## Calculated values of lattice parameter a and Debye temperature for a set of crystals of space group I4/m

We ran PET-OMAD-S calculations in UPET for 11 crystals of space group I4/m, and the table shows the resulting lattice parameter a and Debye temperature. Mean atomic masses are taken from the formulas and are not part of the calculated output.

```
crystal  a (Å)  elastic Debye temperature (K)  mean atomic mass (u)
Mg5TeS4   8.42                            453                 37.74
AgW4      7.10                            285                168.65
ScAg4     6.53                            275                 95.29
Y5AuTe4   9.54                            221                115.19
In2Te5    7.99                            164                123.95
Sn4S5     8.79                            237                 70.57
ScAu4     6.53                            220                166.57
Ti5S4     9.36                            494                 40.84
YIn4N5    7.38                            486                 61.82
Sc4InN5   7.12                            737                 36.47
Y4HfN5    7.54                            600                 60.41
```

The Debye temperature spans from 164 K for In2Te5 up to 737 K for Sc4InN5. As a rule of thumb for this set, the higher the mean atomic mass, the lower the Debye temperature, with some exceptions. One exception is AgW4. Its mean atomic mass is higher than that of Y5AuTe4 (168.65 u against 115.19 u), yet its Debye temperature is higher (285 K against 221 K). Y4HfN5 and Mg5TeS4 also go against the tendency: Y4HfN5 has the higher mean atomic mass of the two (60.41 u against 37.74 u), yet its Debye temperature is higher (600 K against 453 K). If you split the table, the 3 crystals that contain nitrogen come to a mean Debye temperature of 608 K, compared with 294 K for the rest.